Mean nearest-neighbour distance and density computed for crystals of space group I4mm

Below are the mean nearest-neighbour distance and density of 7 crystals of space group I4mm. The calculations used MEAM as implemented in LAMMPS 22 Jul 2025. Mean atomic masses need no calculation of the kind above. They are read off the chemical formula.

<table>
<tr><th>crystal</th><th>mean atomic mass (u)</th><th>mean nearest-neighbour distance (Å)</th><th>density (g/cm³)</th></tr>
<tr><td>Fe2Co3Ni2</td><td>58</td><td>2.49</td><td>8.6</td></tr>
<tr><td>FeCoNi</td><td>58</td><td>2.46</td><td>8.5</td></tr>
<tr><td>Fe2Co2Ni</td><td>58</td><td>2.49</td><td>8.4</td></tr>
<tr><td>Fe2CoNi2</td><td>58</td><td>2.49</td><td>8.4</td></tr>
<tr><td>MnFeCo</td><td>57</td><td>2.44</td><td>8.1</td></tr>
<tr><td>MnFeNi</td><td>56</td><td>2.53</td><td>8.0</td></tr>
<tr><td>Mn4Fe8CoNi3</td><td>56</td><td>2.45</td><td>8.0</td></tr>
</table>

Compared pair by pair, the crystal whose mean atomic mass is higher usually has the higher density too. For the 3 entries that contain manganese, the mean density comes to 8.0 g/cm³. The other entries average 8.5 g/cm³.